Computed density, maximum zone-centre phonon frequency without LO shift and minimum optical phonon frequency for crystals of space group Amm2

Using UPET, the density, maximum zone-centre phonon frequency without LO shift and minimum optical phonon frequency of 10 crystals of space group Amm2 were calculated with PET-OMat-S. The results are tabulated below.

```
crystal     density (g/cm³)  max. phonon at Γ, no LO shift (cm⁻¹)  min. optical phonon at Γ (cm⁻¹)
Fe2CoNi8Pt             10.1                                 271.5                               86
Co7Cu3                  9.0                                 279.4                               70
Al11Cd                  3.3                                 298.9                               48
Mn2Fe5Co                8.2                                 311.6                              157
Rb6SbPTe8               3.9                                 336.3                               11
Al13Co2Pb               4.3                                 359.1                              −48
RbZr2FeO6               4.8                                 775.0                               48
VMnC2                   6.7                                 794.1                              180
GeSiO3                  4.1                                 901.9                              −60
NiCuBC                  7.0                                1134.9                              135
```

In general, the density is higher where the minimum optical phonon frequency is higher. One exception is given by VMnC2 and Fe2CoNi8Pt, with values of minimum optical phonon frequency of 180 cm⁻¹ and 86 cm⁻¹ and values of density of 6.7 g/cm³ and 10.1 g/cm³. Here the crystal with the higher minimum optical phonon frequency, VMnC2, has the lower density. VMnC2 shows the highest minimum optical phonon frequency of the table and GeSiO3 the lowest. Imaginary phonon frequencies are listed as negative values in the table. Where such values occur, the structure is not stable in the given form.